### The Poisson's ratio and mean nearest-neighbour distance of crystals that contain niobium

The following table gathers calculated Poisson's ratio and mean nearest-neighbour distance for 18 crystals that contain niobium. The calculations were performed in SIESTA at the AM05 level.

```
crystal            structure  Poisson's ratio  mean nearest-neighbour distance (Å)
Nb2O5                   C2/m            0.332                               1.8662
LiNbO3                   R3c            0.250                               1.9268
Li2TaNbO6                 R3            0.225                               1.9368
NbO                    Pm-3m            0.248                               2.0966
Ba2NbAlO6              Fm-3m            0.237                               2.1445
BaSr2Nb3O9             P-3m1            0.281                               2.1821
NbN                rock salt            0.319                               2.1925
NbN                   I4_1md            0.204                               2.2071
BaNbO3      cubic perovskite            0.264                               2.2125
TaNbC2                P4/mmm            0.240                               2.2190
NbC                rock salt            0.225                               2.2245
NbCu3S4                P-43m            0.236                               2.3263
NbNiSi          half-Heusler            0.319                               2.4305
NbP                 P6_3/mmc            0.369                               2.4312
NbCu3Se4               P-43m            0.237                               2.4551
NbP                   I4_1md            0.266                               2.5170
NbAs                  I4_1md            0.271                               2.6087
NbCu3Te4               P-43m            0.214                               2.6112
```

No evident connection between the Poisson's ratio and the mean nearest-neighbour distance emerges from these values.